The table lists maximum zone-centre phonon frequency without LO shift, shear modulus and elastic constant C44 for 15 crystals of space group R3m that contain phosphorus, calculated at the PBEsol level with the unnamed code.

```
crystal     max. phonon at Γ, no LO shift (cm⁻¹)  shear modulus (GPa)  C44 (GPa)
CdSnAsP                                      316                 21.5         17
In7Sb2As4P                                   296                 23.4         21
In4SbAs2P                                    303                 24.5         22
In5AsP3N                                     495                 28.9         26
AlB3As2P2                                    727                 58.1         30
AlGaSbP                                      378                 37.6         32
Ga5Sb3P2                                     349                 36.4         32
ZnAlPSe                                      434                 37.4         33
Al4SbAsP2                                    443                 38.6         33
Ga4SbAs2P                                    352                 38.3         35
Al2Ga3SbP4                                   436                 40.3         37
Al5AsP3N                                     680                 37.0         37
AlGa3InP5                                    450                 45.7         40
InBP2                                        720                 43.0         42
Ga5AsP3N                                     579                 46.3         44
```

Crystals with a higher maximum zone-centre phonon frequency without LO shift mostly have a higher shear modulus as well. The trend does not hold for In5AsP3N and Ga4SbAs2P: with a higher maximum zone-centre phonon frequency without LO shift (495 cm⁻¹ against 352 cm⁻¹), In5AsP3N has a lower shear modulus (28.9 GPa against 38.3 GPa).

A further exception is Al5AsP3N: its maximum zone-centre phonon frequency without LO shift is higher than that of Al2Ga3SbP4 (680 cm⁻¹ vs. 436 cm⁻¹), yet its shear modulus is lower (37.0 GPa vs. 40.3 GPa). AlB3As2P2 and InBP2 match closely in maximum zone-centre phonon frequency without LO shift, at 727 cm⁻¹ and 720 cm⁻¹, yet their shear moduli are 58.1 GPa and 43.0 GPa. A mean maximum zone-centre phonon frequency without LO shift of 365 cm⁻¹ holds for the 7 crystals that contain antimony, compared with 550 cm⁻¹ for the others. AlB3As2P2 has the highest maximum zone-centre phonon frequency without LO shift (727 cm⁻¹), In7Sb2As4P the lowest (296 cm⁻¹).